### Computed values of minimum direct gaps for crystals of three elements

The table lists the minimum direct gaps of 7 crystals of three elements, as calculated with SCAN in GPAW 26.7.0. The geometries used here come from a relaxation carried out beforehand with r2SCAN. The mean atomic mass follows from the chemical formula alone and is not a result of the calculations.

| crystal | structure | mean atomic mass (u) | minimum direct gap (eV) |
|---|---|---|---|
| MgGe3O7 | C2 | 32.20 | 3.7 |
| ZnCd2S3 | I-4m2 | 64.40 | 1.7 |
| MgCd3O4 | P-4m2 | 53.19 | 0.5 |
| In2H2C | I-4m2 | 48.73 | 1.3 |
| Ta3VS10 | Amm2 | 65.31 | 0.6 |
| Ge3SnO8 | C2/m | 38.72 | 1.9 |
| TiGe3O8 | P2/m | 32.81 | 1.8 |

Crystals with a higher mean atomic mass tend to have a smaller minimum direct gap. One exception concerns ZnCd2S3 and MgCd3O4. The mean atomic mass is higher for ZnCd2S3 (64.40 u) than for MgCd3O4 (53.19 u), while the minimum direct gap of ZnCd2S3, at 1.7 eV, is larger than that of MgCd3O4, at 0.5 eV. For MgGe3O7 and TiGe3O8, the mean atomic mass is nearly equal (32.20 u and 32.81 u), while the minimum direct gap differs markedly (3.7 eV and 1.8 eV).